Table of formation energy and band gap for crystals that contain lithium

For 10 crystals that contain lithium, the formation energy and band gap were calculated with r2SCAN+D4 using the unnamed code, and the results are given below.

| crystal | structure | formation energy (eV/atom) | band gap (eV) |
|---|---|---|---|
| LiAlO2 | R-3m | −3.0124 | 7.6 |
| LiBiO2 | P4mm | −1.5588 | 1.9 |
| LiBiO3 | R-3 | −1.3398 | 1.8 |
| Li3InO2 | Cmme | −1.3353 | 0.0 |
| LiH3CO3 | Pna2_1 | −1.3095 | 5.9 |
| LiGaS2 | I-42d | −1.2528 | 3.7 |
| LiAgBi2O6 | R3 | −1.0084 | 0.0 |
| Li2Ga2Se3S | P3m1 | −0.6435 | 0.0 |
| NaLi3H4 | Pm-3m | −0.3940 | 4.1 |
| Na3LiH4 | Pm-3m | −0.3156 | 4.1 |

Across the table, knowing the band gap of a crystal says little about its formation energy.